## Worked example: band gaps of crystals that contain chlorine

The values in the table are not measured but calculated: band gaps for 13 crystals that contain chlorine, obtained with PBE+D2 in Quantum ESPRESSO. Before these calculations, the structures were relaxed with a different method, PBE+D3(BJ). No calculation is needed for the mean atomic mass, which is determined by the formula alone.

```
crystal,structure,band gap (eV),mean atomic mass (u)
NbSbN2Cl2,R3m,0.000,52.3
CuHClF,R3m,1.129,29.8
ZrNCl,Pmmn,1.843,46.9
ZrNCl,R-3m,1.767,46.9
ZrTiCl8,P2,2.467,42.3
GaCl,R-3m,1.581,52.6
SiAsCl,Ima2,1.034,46.2
YCl,R-3m,0.000,62.2
AgSbPCl,Amm2,0.000,74.0
TiCl4,P2/c,2.421,37.9
MoCl,R-3m,0.000,65.7
ZrCl4,P2/c,3.570,46.6
VAsCl,P3m1,0.000,53.8
```

Crystals with a larger band gap mostly have a lower mean atomic mass. Check ZrCl4 and CuHClF for yourself. ZrCl4 has the larger band gap (3.570 eV, against 1.129 eV for CuHClF), yet its mean atomic mass (46.6 u) is higher than that of CuHClF (29.8 u). Another exception is found when we compare ZrNCl (Pmmn) with SiAsCl. The band gap of ZrNCl (Pmmn) is larger, 1.843 eV against 1.034 eV, but its mean atomic mass is higher: 46.9 u for ZrNCl (Pmmn) and 46.2 u for SiAsCl. Averaged over the 4 crystals that contain zirconium, the band gap is 2.412 eV, against 0.685 eV for the remaining crystals.